**Table of degree of spin polarisation near the Fermi level and net spin moment per atom for crystals that contain oxygen**

Calculated values (optB88-vdW, VASP 6.6.1) of the degree of spin polarisation near the Fermi level and net spin moment per atom for 6 crystals that contain oxygen follow. Relaxation of the structures was done first, with PBE. Mean atomic mass comes from the formula alone, not from the calculations.

```
crystal             degree of spin polarisation (%)  mean atomic mass (u)  net moment per atom (μB)
Sc2RuBiO6 (R3)                                97.07                  49.6                     0.100
La2AlRuO6 (C2/m)                              91.01                  50.2                     0.101
BaSrV2O6 (P-6m2)                              79.89                  42.3                     0.055
NaLaRu2O6 (I-42m)                             25.46                  46.0                     0.338
Sr2TiRuO6 (P4/mmm)                            20.57                  42.0                     0.067
NaLaRu2O6 (P4/mmm)                             9.68                  46.0                     0.082
```

- Crystals with a higher mean atomic mass mostly have a larger net spin moment per atom as well.
- Sc2RuBiO6 and NaLaRu2O6 (I-42m) do not fit. The mean atomic mass is higher for Sc2RuBiO6 (49.6 u against 46.0 u), while the net spin moment per atom of Sc2RuBiO6 is smaller (0.100 μB against 0.338 μB).
- Net spin moment per atom ranges from 0.055 μB for BaSrV2O6 to 0.338 μB for NaLaRu2O6 (I-42m).
- Mean net spin moment per atom: 0.174 μB for the 3 crystals that contain lanthanum, 0.074 μB for the rest.